# Data set of crystals of four elements: volume per atom, density and longitudinal speed of sound

For 13 crystals of four elements we calculated the volume per atom, density and longitudinal speed of sound with PET-OMAD-S, using UPET 0.3.1, and collected the results in the table below.

| crystal | structure | volume per atom (Å³) | density (g/cm³) | longitudinal speed of sound (km/s) |
|---|---|---|---|---|
| Li4AlGa3C4 | P-43m | 10.0 | 4.3 | 8.20 |
| ScAlInN3 | P3m1 | 10.7 | 5.9 | 7.89 |
| ZrHf2Ti2N5 | Imm2 | 10.7 | 9.5 | 6.77 |
| Sc4GaInN6 | C2/m | 11.1 | 5.6 | 8.08 |
| LuYP2O8 | I-4m2 | 11.8 | 5.3 | 6.59 |
| Y2Sc4InN7 | Cm | 12.2 | 5.5 | 7.91 |
| Ti6GaSiB | P-6 | 14.6 | 5.0 | 7.02 |
| Zr2Pd12Si3Ge | P-6 | 14.7 | 10.1 | 4.82 |
| Al2GaSb2P | Cm | 25.6 | 4.3 | 4.83 |
| Ga3InBi3P | R3m | 29.8 | 6.8 | 3.16 |
| Li3NbTe3S | R3m | 31.7 | 3.5 | 2.08 |
| Cd2Hg2Te3Se | R3m | 33.0 | 6.9 | 2.92 |
| ZnCd3Hg4Te8 | Cm | 33.6 | 6.9 | 2.91 |

Li4AlGa3C4 has the highest longitudinal speed of sound in the table, at 8.20 km/s. The lowest longitudinal speed of sound belongs to Li3NbTe3S, at 2.08 km/s. The longitudinal speed of sound and the volume per atom mostly move in opposite directions: a higher longitudinal speed of sound usually comes with a smaller volume per atom. Y2Sc4InN7 and ZrHf2Ti2N5 are an example where the tendency fails: the longitudinal speed of sound of Y2Sc4InN7 is higher (7.91 km/s against 6.77 km/s), and still its volume per atom, 12.2 Å³, is larger than the 10.7 Å³ found for ZrHf2Ti2N5. Zr2Pd12Si3Ge and Al2GaSb2P have nearly the same longitudinal speed of sound (4.82 km/s and 4.83 km/s) but clearly different volumes per atom: 14.7 Å³ and 25.6 Å³.